Below are 8 crystals that contain rhenium with their elastic constant C44, mean nearest-neighbour distance and elastic constant C13. The values come from PET-OMat-S calculations run in UPET.

\begin{tabular}{lrrr}
\hline
crystal & C44 (GPa) & mean nearest-neighbour distance (Å) & C13 (GPa) \\
\hline
GaRe3 (I4/mmm) & 43.2 & 2.7610 & 247.17 \\
TaRe2 (CdI2 type) & 123.0 & 2.7246 & 194.47 \\
NiPt2Re (P4/mmm) & 92.5 & 2.7218 & 239.74 \\
ZrHfTi2Re8 (P3m1) & 44.1 & 2.7207 & 196.66 \\
RuRe (P3m1) & 164.1 & 2.6900 & 186.04 \\
V3Pt2Re3 (P-6m2) & 48.7 & 2.6673 & 195.89 \\
ReWO6 (P4/mmm) & 83.9 & 1.9061 & 37.72 \\
Re2MoO9 (P4/mmm) & 73.8 & 1.8914 & 49.81 \\
\hline
\end{tabular}

There is a broad trend in the table. A higher elastic constant C13 tends to go with a larger mean nearest-neighbour distance, though not in every case. ZrHfTi2Re8 and TaRe2 go against this. Although ZrHfTi2Re8 has the higher elastic constant C13 of the two (196.66 GPa and 194.47 GPa), its mean nearest-neighbour distance of 2.7207 Å is smaller than the 2.7246 Å of TaRe2. At one end of the mean nearest-neighbour distance column stands GaRe3 with 2.7610 Å. At the other end stands Re2MoO9 with 1.8914 Å.